For 6 crystals that contain indium, the table reports minimum direct gap and effective hole mass as obtained from calculations with mTASK. These calculations were carried out in VASP. The crystal structures were relaxed beforehand with r2SCAN. Mean atomic masses are fixed by the composition. They do not depend on the calculations.

| crystal | minimum direct gap (eV) | hole mass (mₑ) | mean atomic mass (u) |
|---|---|---|---|
| Sc2AlIn2N5 (R3m) | 3.3 | 0.54 | 42 |
| Al2InAsP2 (I-4m2) | 2.9 | 0.32 | 51 |
| YScIn2N4 (Cm) | 2.2 | 0.55 | 52 |
| CuInS2 (P-4m2) | 0.9 | 0.44 | 61 |
| In2SeS2 (Imm2) | 1.8 | 1.12 | 75 |
| In3Sb2P (Imm2) | 0.5 | 0.08 | 103 |

Where the mean atomic mass is higher, the minimum direct gap is usually smaller. A counterexample is found in In2SeS2 and CuInS2. With 75 u against 61 u, In2SeS2 has the higher mean atomic mass. With 1.8 eV against 0.9 eV, its minimum direct gap is still larger than that of CuInS2. The minimum direct gap ranges from 0.5 eV for In3Sb2P to 3.3 eV for Sc2AlIn2N5.